The table lists the maximum atomic spin moments of 11 crystals of space group Pnma, calculated with LDA in SIESTA. Structures were not relaxed with the method used here but earlier, with PBEsol. The mean atomic mass is not a result of the calculations. It follows directly from the formula.

```json
[
  {"crystal": "LiFeSbO4", "mean atomic mass (u)": 36, "max. spin moment of an atom (μB)": 3.644},
  {"crystal": "LiFeAsO4", "mean atomic mass (u)": 29, "max. spin moment of an atom (μB)": 3.549},
  {"crystal": "LiFePO4", "mean atomic mass (u)": 23, "max. spin moment of an atom (μB)": 3.546},
  {"crystal": "KFeCl3", "mean atomic mass (u)": 40, "max. spin moment of an atom (μB)": 3.465},
  {"crystal": "CaMnO3", "mean atomic mass (u)": 29, "max. spin moment of an atom (μB)": 2.539},
  {"crystal": "MnCoP", "mean atomic mass (u)": 48, "max. spin moment of an atom (μB)": 2.515},
  {"crystal": "FeB", "mean atomic mass (u)": 33, "max. spin moment of an atom (μB)": 1.165},
  {"crystal": "Co3B", "mean atomic mass (u)": 47, "max. spin moment of an atom (μB)": 1.084},
  {"crystal": "NbMnP", "mean atomic mass (u)": 60, "max. spin moment of an atom (μB)": 0.777},
  {"crystal": "FeP", "mean atomic mass (u)": 43, "max. spin moment of an atom (μB)": 0.541},
  {"crystal": "Co2Si", "mean atomic mass (u)": 49, "max. spin moment of an atom (μB)": 0.209}
]
```

On the whole, the maximum atomic spin moment is smaller where the mean atomic mass is higher. LiFeSbO4 goes against this tendency. Its mean atomic mass is higher than that of CaMnO3 (36 u against 29 u), yet its maximum atomic spin moment, 3.644 μB, is larger than the 2.539 μB of CaMnO3.

The series LiFePO4 3.546 μB, LiFeAsO4 3.549 μB, LiFeSbO4 3.644 μB replaces one element by the next in its group, and each step raises the maximum atomic spin moment. For the 3 crystals that contain lithium, the maximum atomic spin moment averages 3.580 μB. The other crystals average 1.537 μB. The maximum atomic spin moment ranges from 0.209 μB for Co2Si to 3.644 μB for LiFeSbO4.